## Calculated values of lattice parameter c, density and volume per atom for crystals of space group Pbcn that contain oxygen

The following table gives the lattice parameter c, density and volume per atom for 10 crystals of space group Pbcn that contain oxygen. These values come from r2SCAN calculations carried out in VASP.

| crystal | c (Å) | density (g/cm³) | volume per atom (Å³) |
|---|---|---|---|
| Sc2O3 | 5.50 | 4.02 | 11.4 |
| Ga2O3 | 5.12 | 6.59 | 9.5 |
| SiO2 | 4.49 | 4.34 | 7.7 |
| La2O3 | 6.24 | 6.29 | 17.2 |
| VO2 | 4.86 | 4.72 | 9.7 |
| In2O3 | 5.62 | 7.43 | 12.4 |
| Y2O3 | 5.88 | 5.32 | 14.1 |
| SnO2 | 5.25 | 7.00 | 11.9 |
| PbO2 | 5.49 | 9.61 | 13.8 |
| Al2O3 | 4.94 | 4.08 | 8.3 |

Where the lattice parameter c is larger, the volume per atom is usually larger too. Sc2O3 departs from this trend. Its lattice parameter c is larger than that of SnO2 (5.50 Å against 5.25 Å), yet its volume per atom is smaller (11.4 Å³ against 11.9 Å³).

The lattice parameter c is largest for La2O3 (6.24 Å) and smallest for SiO2 (4.49 Å). Going down the group (Sc2O3 5.50 Å, Y2O3 5.88 Å, La2O3 6.24 Å), the lattice parameter c increases at every step.